The table lists the band gap, volume per atom, effective hole mass and density of 9 crystals that contain aluminium. All values were calculated with PBE in SIESTA.

| crystal | band gap (eV) | volume per atom (Å³) | hole mass (mₑ) | density (g/cm³) |
|---|---|---|---|---|
| LuTa2AlO8 (P2) | 3.609 | 11.593 | 1.88 | 8.26 |
| ScAlGaN3 (P3m1) | 1.373 | 9.999 | 0.66 | 5.08 |
| ScAlInN3 (P2_1) | 2.386 | 13.630 | 1.79 | 4.65 |
| AlPO4 (C222_1) | 5.347 | 13.966 | 2.62 | 2.42 |
| Al5In2P7 (R3m) | 1.202 | 22.664 | 0.35 | 3.04 |
| Ba2TaAlO6 (Fm-3m) | 3.541 | 13.004 | 1.17 | 7.39 |
| Al3GaSb2As2 (Fmm2) | 0.547 | 27.153 | 0.13 | 4.16 |
| Sc2Al2InN5 (R-3m) | 1.432 | 10.701 | 0.64 | 5.10 |
| AlGa5In2N8 (Cm) | 1.028 | 12.760 | 0.40 | 5.83 |

AlPO4 has the largest effective hole mass in the table, 2.62 mₑ. Al3GaSb2As2 has the smallest effective hole mass, 0.13 mₑ. There is a positive tendency. Where the effective hole mass is larger, the band gap is mostly larger too. Not every pair fits. For ScAlGaN3 the effective hole mass is 0.66 mₑ and the band gap is 1.373 eV. For Sc2Al2InN5 they are 0.64 mₑ and 1.432 eV. The band gap of ScAlGaN3 is smaller, although its effective hole mass is larger.